Volume per atom and density computed for elemental crystals

This table lists the volume per atom and density of 7 elemental crystals, calculated with r2SCAN in VASP.

| crystal | structure | volume per atom (Å³) | density (g/cm³) |
|---|---|---|---|
| Be | bcc | 7.8 | 1.91 |
| W | I4/mmm | 16.1 | 18.99 |
| In | I4/mmm | 26.3 | 7.25 |
| In | C2/m | 27.0 | 7.06 |
| Sb | P4/mmm | 29.4 | 6.87 |
| Sb | Cmmm | 29.4 | 6.87 |
| Te | Pmma | 32.8 | 6.47 |

The volume per atom does not follow the density in any evident way within this set. Density equals the mean atomic mass divided by the volume per atom. With the mass in u and the volume in Å³, multiplying by 1.6605 gives the density in g/cm³. Values of the density lie between 1.91 g/cm³, for Be, and 18.99 g/cm³, for W.